Using SevenNet-0 in SevenNet, we obtain the elastic constant C13, longitudinal speed of sound and mean nearest-neighbour distance of 13 crystals of space group P3m1. The table below lists the results.

| crystal | C13 (GPa) | longitudinal speed of sound (km/s) | mean nearest-neighbour distance (Å) |
|---|---|---|---|
| AlInB2N4 | 101.74 | 6.851 | 1.69 |
| NbSi2C3 | 133.53 | 8.271 | 1.91 |
| AlGa2N3 | 94.41 | 7.818 | 1.93 |
| ScGa2InO6 | 100.34 | 6.453 | 2.04 |
| TiWC | 146.91 | 5.798 | 2.11 |
| HfWC | 199.10 | 4.922 | 2.20 |
| ZrWC | 203.68 | 5.535 | 2.20 |
| HfWN | 197.96 | 4.817 | 2.22 |
| TiTaNb2Co8 | 166.50 | 5.365 | 2.49 |
| MnCo9PdPt | 117.59 | 4.765 | 2.51 |
| GaIn2As3 | 30.17 | 3.732 | 2.59 |
| AlIn2SbAs2 | 33.43 | 3.703 | 2.60 |
| Cd7HgTe2S6 | 32.61 | 3.423 | 2.61 |

- The longitudinal speed of sound is highest for NbSi2C3, at 8.271 km/s, and lowest for Cd7HgTe2S6, at 3.423 km/s.
- The longitudinal speed of sound and the mean nearest-neighbour distance largely run against each other: a higher longitudinal speed of sound usually comes with a smaller mean nearest-neighbour distance.
- NbSi2C3 and AlInB2N4 go against this tendency: NbSi2C3 has the higher longitudinal speed of sound (8.271 km/s against 6.851 km/s), yet its mean nearest-neighbour distance is larger (1.91 Å against 1.69 Å).
- Along the series TiWC 5.798 km/s, ZrWC 5.535 km/s, HfWC 4.922 km/s, in which a single element descends its group, each step lowers the longitudinal speed of sound.